**Table of band gaps for crystals of space group Fm-3m**

Calculated with HSE06@PBE in GPAW 26.7.0, the band gaps of 8 crystals of space group Fm-3m are set out below. All crystal structures were relaxed beforehand with PBEsol. The column of mean atomic mass follows directly from each formula rather than from the calculations.

```
crystal     band gap (eV)  mean atomic mass (u)
Rb2TeBr6             2.49                 86.44
ZrHfSn2O6            2.74                 60.31
Sr2OsH6              3.69                 41.28
Rb2TlSbCl6           1.77                 70.98
K2LaAgCl6            4.61                 53.77
Cs3TlCl6             3.81                 81.58
Ba2NaReO6            3.53                 57.99
Na2LiTlF6            5.30                 37.13
```

Crystals with a larger band gap tend to have a lower mean atomic mass. Compare Cs3TlCl6 with ZrHfSn2O6: the band gap is 3.81 eV for Cs3TlCl6 and 2.74 eV for ZrHfSn2O6, so larger for Cs3TlCl6, whereas the mean atomic mass of Cs3TlCl6, 81.58 u, is higher than that of ZrHfSn2O6, 60.31 u. Of the crystals listed, Na2LiTlF6 has the largest band gap (5.30 eV) and Rb2TlSbCl6 the smallest band gap (1.77 eV).